**Density, shear modulus and Poisson's ratio across a set of crystals of space group R3m**

The table below lists the density, shear modulus and Poisson's ratio of 11 crystals of space group R3m, all calculated with PBE+D3(BJ) in the unnamed code.

```
crystal,density (g/cm³),shear modulus (GPa),Poisson's ratio
KYI2F2,4.28,7,0.35
Cd2AsCl,4.77,7,0.40
In4SeS3,4.88,16,0.27
ZnSnSe2,5.30,15,0.28
Ga2In2Te3S,5.41,16,0.25
GaInSe3,5.51,18,0.29
AlSbTeSe2,5.69,18,0.29
ScBiTe3,6.84,23,0.24
BiSbTe3,7.28,25,0.24
Bi4TeSe5,7.79,24,0.25
ReTeS,9.54,24,0.31
```

Compare the shear modulus with the density: where one is higher, the other is usually higher too. BiSbTe3 and ReTeS go against this. The shear modulus is higher for BiSbTe3 (25 GPa) than for ReTeS (24 GPa), whereas the density of BiSbTe3, 7.28 g/cm³, is lower than that of ReTeS, 9.54 g/cm³. Averaged over the 6 crystals that contain tellurium, the density is 7.09 g/cm³. For the remaining crystals the average is 4.95 g/cm³. The density is highest for ReTeS, at 9.54 g/cm³, and lowest for KYI2F2, at 4.28 g/cm³.